I calculated the density of states near the Fermi level, mean nearest-neighbour distance and surface energy of 11 films with (110) faces with PBE, using GPAW 26.7.0, and collect the results in the table below.

| crystal | crystal structure | film | DOS within 0.2 eV of the Fermi level (states/eV per atom) | mean nearest-neighbour distance (Å) | surface energy (J/m²) |
|---|---|---|---|---|---|
| NiCuRu(110) | I4mm | 9.1 Å | 1.472 | 2.4896 | 2.19 |
| Co2RhRu(110) | P4/mmm | 3.7 Å | 1.677 | 2.4569 | 2.44 |
| LiAl2Ni(110) | Heusler | 6.2 Å | 0.422 | 2.5301 | 1.23 |
| ZrTiC2(110) | P4/mmm | 9.1 Å | 0.172 | 2.1924 | 1.48 |
| CoN(110) | zinc blende | 7.5 Å | 0.767 | 1.7980 | 1.16 |
| LaMgAlAu(110) | F-43m | 12.7 Å | 0.583 | 2.9817 | 0.79 |
| V(110) | bcc | 6.4 Å | 1.717 | 2.5337 | 2.42 |
| Ag(110) | fcc | 11.7 Å | 0.335 | 2.8817 | 0.88 |
| NaBi(110) | P4/mmm | 7.3 Å | 0.925 | 3.4113 | 0.39 |
| ScVGe4(110) | F222 | 8.8 Å | 0.717 | 2.5748 | 1.11 |
| LiAl(110) | Fd-3m | 11.2 Å | 0.243 | 2.7258 | 0.73 |

As a rule, though not without exception, a crystal with a higher surface energy has a smaller mean nearest-neighbour distance here. An exception is V(110): its surface energy of 2.42 J/m² is higher than that of CoN(110) (1.16 J/m²), but its mean nearest-neighbour distance is larger, 2.5337 Å compared with 1.7980 Å.